Calculations with PBEsol in VASP yield the mean nearest-neighbour distance, formation energy and density of the 17 crystals of two elements in the table.

\begin{tabular}{lrrrr}
\hline
crystal & structure & mean nearest-neighbour distance (Å) & formation energy (eV/atom) & density (g/cm³) \\
\hline
Ta2Cu & P4/mmm & 2.572 & 0.6935 & 13.490 \\
Hf3Sn & Fm-3m & 2.997 & -0.0828 & 13.105 \\
HfNi5 & F-43m & 2.448 & -0.3610 & 11.009 \\
Ag7Pd & Pmm2 & 2.818 & -0.0151 & 10.933 \\
Hf5S4 & I4/m & 2.615 & -1.2392 & 9.934 \\
NaPb3 & P4/mmm & 3.382 & -0.1282 & 9.397 \\
FeCo & Cmmm & 2.410 & 0.0149 & 8.755 \\
Ta2O5 & Cm & 1.940 & -2.8741 & 8.217 \\
GeN2 & Pa-3 & 1.632 & 0.0223 & 6.505 \\
Ta2Se5 & Pbam & 2.429 & -0.3548 & 6.346 \\
MgAg & R-3m & 2.884 & -0.1174 & 6.066 \\
AlNi & P2\_13 & 2.392 & -0.6497 & 5.935 \\
SiSb & rock salt & 2.795 & 0.2323 & 5.696 \\
LaBr3 & P6\_3/m & 3.063 & -2.2061 & 5.201 \\
LaH2 & rutile & 2.235 & -0.4163 & 4.915 \\
Cs2Se & P6\_3/mmc & 3.584 & -1.0492 & 4.813 \\
Si2Ge & Pm & 2.386 & 0.2943 & 3.608 \\
\hline
\end{tabular}

The values of formation energy and mean nearest-neighbour distance in the table appear unrelated. At the extremes of mean nearest-neighbour distance stand Cs2Se with 3.584 Å and GeN2 with 1.632 Å.